In this exercise we work with 8 crystals of four elements, whose bulk modulus, elastic constant C44, minimum optical phonon frequency and Young's modulus were computed at the PET-OMat-S level in UPET.

```
crystal      structure  bulk modulus (GPa)  C44 (GPa)  min. optical phonon at Γ (cm⁻¹)  Young's modulus (GPa)
ZrTiNbN3          P3m1                 265        170                            130.3                    324
Ti2TaAl12Mo     P4/mmm                 115         90                             72.7                    199
Ac4CuHgGe2        R-3m                  49         17                             37.8                     44
LaTiSO2         P4/mmm                 135         14                           -150.7                    123
MnFe3Ni3Pd        P4mm                 178        103                             73.2                    193
CaCoNiGe2        I-4m2                  86         54                            115.0                    100
Mg4SiSn3As8       P3m1                  43         14                             17.3                     41
Hf2V2SiGe         P4mm                 158         96                            102.9                    165
```

Next, set elastic constant C44 against minimum optical phonon frequency. On the whole, the crystals with a higher elastic constant C44 are those with a higher minimum optical phonon frequency. Against the tendency, MnFe3Ni3Pd combines a higher elastic constant C44 than CaCoNiGe2 (103 GPa against 54 GPa) with a minimum optical phonon frequency that is lower (73.2 cm⁻¹ against 115.0 cm⁻¹). Any negative value in this table marks an imaginary phonon frequency. From it we conclude that the structure, as given, is not stable.